# Table of formation energy, lattice parameter a and density for crystals of space group P4mm that contain arsenic

I calculated the formation energy, lattice parameter a and density of 6 crystals of space group P4mm that contain arsenic with r2SCAN, using the unnamed plane-wave code, and collected the results in the table below. The column with the mean atomic mass comes from the formulas, not from the calculations.

```
crystal    formation energy (eV/atom)   a (Å)  mean atomic mass (u)  density (g/cm³)
Ca2In3As3                      -0.521  4.4712                 81.17              5.5
SrHg2AsP                       -0.332  4.4538                118.94              7.0
SrCd2AsP                       -0.614  4.4207                 83.67              5.0
Ca2Cd3As3                      -0.479  4.2147                 80.27              5.7
SrZn2AsP                       -0.701  4.1485                 64.86              4.5
TaVSi2As2                      -0.498  3.4461                 72.98              8.0
```

Of all the crystals here, Ca2In3As3 has the largest lattice parameter a (4.4712 Å) and TaVSi2As2 the smallest lattice parameter a (3.4461 Å). On the whole, a larger lattice parameter a goes with a higher mean atomic mass in this table. Against this tendency, the mean atomic mass of Ca2In3As3 (81.17 u) is lower than that of SrHg2AsP (118.94 u), although Ca2In3As3 has a larger lattice parameter a (4.4712 Å against 4.4538 Å).